## Lattice parameter a and effective hole mass of crystals of space group P-3m1

We calculated the lattice parameter a and effective hole mass of 6 crystals of space group P-3m1 with HSE06, using the unnamed plane-wave code. The table collects the results. Mean atomic mass comes straight from the formula, not from the calculations.

| crystal | a (Å) | mean atomic mass (u) | hole mass (mₑ) |
|---|---|---|---|
| CaCu2Te2 | 4.3908 | 84.5 | 0.26 |
| CaCu2Se2 | 4.1145 | 65.0 | 0.33 |
| Hf2CN4 | 3.5208 | 60.7 | 1.29 |
| CdHgC2N4 | 3.6218 | 49.1 | 1.49 |
| AlGaAg2O4 | 2.9421 | 47.1 | 0.98 |
| CaCu2S2 | 3.9337 | 46.3 | 0.46 |

Crystals with a larger lattice parameter a mostly have a smaller effective hole mass. AlGaAg2O4 and CdHgC2N4 are one counterexample. The lattice parameter a of CdHgC2N4 (3.6218 Å) is larger than that of AlGaAg2O4 (2.9421 Å), but the effective hole mass of CdHgC2N4 (1.49 mₑ) is larger than that of AlGaAg2O4 (0.98 mₑ).